Tabulated are calculated minimum direct gap and ionisation energy (TPSS, VASP 6.6.1) for 15 films that contain oxygen. Structures were relaxed beforehand with PBEsol.

```
crystal,crystal structure,film,minimum direct gap (eV),ionisation energy (eV)
LaYSc2O6(010),Cm,6.9 Å,2.91,4.400
ZrHfO4(110),I4_1/a,5.4 Å,3.01,5.226
TiSiN2O(010),Cc,8.7 Å,1.83,5.082
HfO2(010),P2_1/c,10.3 Å,1.97,3.529
BaSrZr2O6(100),I-42m,5.8 Å,4.01,5.066
Na2O(111),–,"13 Å, Na at the surface",1.78,2.977
Y2HfGeO7(010),Cm,9.3 Å,4.03,5.744
TaInO4(001),P2/c,5.2 Å,3.02,6.918
Al2O3(11-20),R-3c,9.5 Å,3.53,6.960
AlCoO3(0001),R-3,4.3 Å,1.45,4.005
ZrO2(100),P4_2/nmc,5.4 Å,2.73,4.656
AlGaO3(11-20),R3m,9.2 Å,2.54,6.771
SiO2(0001),P3_221,9.1 Å,4.02,8.404
Na3AgO2(111),–,"13 Å, Ag at the surface",0.26,4.219
ZrTiO4(100),Pmma,7.8 Å,3.01,6.676
```

Ionisation energy and minimum direct gap tend to increase together across the table. Compared with BaSrZr2O6(100), AlGaO3(11-20) has a higher ionisation energy, 6.771 eV against 5.066 eV, but a smaller minimum direct gap, 2.54 eV against 4.01 eV.